For 14 crystals that contain manganese we calculated the elastic constant C44 and formation energy with PET-OMat-S, running UPET, and the results are summarised below.

| crystal | structure | C44 (GPa) | formation energy (eV/atom) |
|---|---|---|---|
| Mn6FePd | Pm-3 | 42 | 0.1215 |
| MnCoNi2 | F-43m | 128 | 0.0503 |
| MnFeCo2 | I-4m2 | 155 | 0.0355 |
| Mn2Co3Pt2 | I4/mmm | 142 | -0.0541 |
| Mn6Co2CN | P4/mmm | 44 | -0.0764 |
| Mn3CoNiPd | P4mm | 95 | -0.0911 |
| Mn6AlAgC2 | P4/mmm | 65 | -0.0976 |
| Mn2AuSi | P4/mmm | 71 | -0.1206 |
| Mn2GaFeC | P4/mmm | 67 | -0.1466 |
| Mn2CoPdSb2 | R3m | 41 | -0.1802 |
| MnPt4 | I4/mmm | 80 | -0.2015 |
| MnPd2Sn | Heusler | 66 | -0.4265 |
| SrMnBiAs | I4/mmm | 16 | -0.4810 |
| MnB | I4_1/amd | 183 | -0.5235 |

The highest formation energy belongs to Mn6FePd (0.1215 eV/atom), the lowest formation energy to MnB (-0.5235 eV/atom). The values give no clear sign that elastic constant C44 and formation energy are connected in this set. Splitting the table, the 3 crystals that contain iron give a mean formation energy of 0.0035 eV/atom, the remainder -0.2002 eV/atom.